# Calculated density and Debye temperature of crystals that contain tungsten

All values in the table were calculated with SevenNet-0 in SevenNet 0.13.0 and give the density and Debye temperature of 12 crystals that contain tungsten.

| crystal | structure | density (g/cm³) | elastic Debye temperature (K) |
|---|---|---|---|
| NbWMo2 | Heusler | 11.8 | 246.5 |
| Zr3WSi2Ge2 | Pm | 7.8 | 278.6 |
| AlGaW2S8 | Cm | 5.0 | 301.8 |
| Co3W3Si2Ge | P-6 | 12.1 | 311.5 |
| AlCo2W | P4/mmm | 10.8 | 315.8 |
| TiWSi2 | Pmc2_1 | 8.2 | 346.1 |
| Ti2WSi2 | P4/mbm | 7.4 | 389.8 |
| VW2N3 | P-6m2 | 12.8 | 417.4 |
| ZrWN2 | P3m1 | 11.4 | 442.2 |
| V2CrWN4 | P-3m1 | 8.9 | 459.0 |
| HfWSiGeO8 | Imm2 | 7.7 | 509.5 |
| K2TiWO6 | P4/mmm | 5.3 | 621.3 |

The data show no clear connection between the Debye temperature and the density. The density is highest for VW2N3 (12.8 g/cm³) and lowest for AlGaW2S8 (5.0 g/cm³).